## Minimum optical phonon frequency, density and volume per atom of crystals of space group P3m1

The minimum optical phonon frequency, density and volume per atom reported here for 9 crystals of space group P3m1 are calculated values. I obtained them with PET-MAD-S 1.6, as implemented in UPET, and list them in the table. The mean atomic mass follows from the formula and does not depend on the calculations.

\begin{tabular}{lrrrr}
\hline
crystal & mean atomic mass (u) & min. optical phonon at Γ (cm⁻¹) & density (g/cm³) & volume per atom (Å³) \\
\hline
Hg2TeSe & 151.9 & 19 & 7.72 & 32.69 \\
InAgAuSn & 134.6 & 67 & 9.77 & 22.87 \\
AgAuPd2Sn & 127.3 & 66 & 11.12 & 19.00 \\
AlGa4InAs6 & 72.5 & 34 & 5.06 & 23.78 \\
ZnCd2SeS2 & 72.2 & 34 & 4.91 & 24.44 \\
InAlN2 & 42.5 & 71 & 5.48 & 12.87 \\
MgZn2O3 & 33.8 & 82 & 4.76 & 11.80 \\
MgGeN2 & 31.2 & 172 & 4.34 & 11.96 \\
Na3Li3As2 & 30.0 & 52 & 2.41 & 20.65 \\
\hline
\end{tabular}

The calculated minimum optical phonon frequency is lowest for Hg2TeSe, with 19 cm⁻¹, and highest for MgGeN2, with 172 cm⁻¹. As a rule, though not without exception, a crystal with a larger volume per atom has a lower minimum optical phonon frequency here.

This does not hold for InAgAuSn and AgAuPd2Sn. Although InAgAuSn has the larger volume per atom (22.87 Å³ against 19.00 Å³), its minimum optical phonon frequency (67 cm⁻¹) is higher than that of AgAuPd2Sn (66 cm⁻¹). I find a clear difference in minimum optical phonon frequency between MgZn2O3 and MgGeN2, 82 cm⁻¹ against 172 cm⁻¹, even though their volumes per atom are close at 11.80 Å³ and 11.96 Å³.